# Table of maximum zone-centre phonon frequency without LO shift, longitudinal speed of sound, transverse speed of sound and estimated Vickers hardness for crystals that contain indium

The values in the table are computed ones: the maximum zone-centre phonon frequency without LO shift, longitudinal speed of sound, transverse speed of sound and estimated Vickers hardness of 13 crystals that contain indium, from SevenNet-l3i5 runs in SevenNet.

```
crystal,structure,"max. phonon at Γ, no LO shift (cm⁻¹)",longitudinal speed of sound (km/s),transverse speed of sound (km/s),estimated Vickers hardness (GPa)
Al2Ga3InN6,Pm,719,7.2,4.0,12.79
Ga3In2N5,C2,604,6.2,3.3,10.48
GaInN2,P-4m2,595,6.1,3.2,9.93
InN,wurtzite,554,5.4,2.8,7.62
Al4InP5,R3m,419,6.6,3.6,5.78
Ga3In2P5,C2,325,5.1,3.0,5.68
Ga2In3AsP4,R3m,345,4.8,2.8,5.35
In4SbP3,Amm2,313,4.0,2.3,3.80
In6SbAs2P3,P-4m2,318,4.0,2.2,3.68
In5As4P,R3m,311,4.0,2.1,3.52
In6As5P,P3m1,311,3.9,2.1,3.47
Ga4InSb5,Cm,181,3.0,1.7,2.46
Ga2In3Sb5,C2,181,3.1,1.6,2.18
```

There is a tendency in the table: a higher maximum zone-centre phonon frequency without LO shift mostly comes with a higher estimated Vickers hardness. Compare Ga2In3AsP4 with Ga3In2P5. Although Ga2In3AsP4 has a higher maximum zone-centre phonon frequency without LO shift (345 cm⁻¹ versus 325 cm⁻¹), its estimated Vickers hardness is lower (5.35 GPa versus 5.68 GPa).